Here are 7 films with (100) faces with their surface energy and mean nearest-neighbour distance. The values come from PET-MAD-S 1.6 calculations run in UPET.

```
crystal        crystal structure    film  surface energy (J/m²)  mean nearest-neighbour distance (Å)
TaNbTe8(100)                P422  13.3 Å                   0.06                                2.890
RbLiS(100)                P4/nmm   8.7 Å                   0.42                                2.674
GaAu(100)                   Pnma   9.3 Å                   0.91                                2.585
Sc5AlN6(100)                C2/m  19.9 Å                   1.32                                2.160
TiSi(100)                   Cmmm  16.3 Å                   1.73                                2.606
Sc3In2N5(100)               C2/m  18.6 Å                   3.07                                2.172
Hf5TiC6(100)                C2/m   9.7 Å                   3.75                                2.197
```

The surface energy and the mean nearest-neighbour distance tend to move in opposite directions here. Where the surface energy is higher, the mean nearest-neighbour distance is usually smaller. A case that breaks the pattern is Hf5TiC6(100). Its surface energy is higher than that of Sc5AlN6(100) (3.75 J/m² vs. 1.32 J/m²), and still its mean nearest-neighbour distance is larger, 2.197 Å against 2.160 Å for Sc5AlN6(100). The highest surface energy here belongs to Hf5TiC6(100), at 3.75 J/m². The lowest surface energy belongs to TaNbTe8(100), at 0.06 J/m².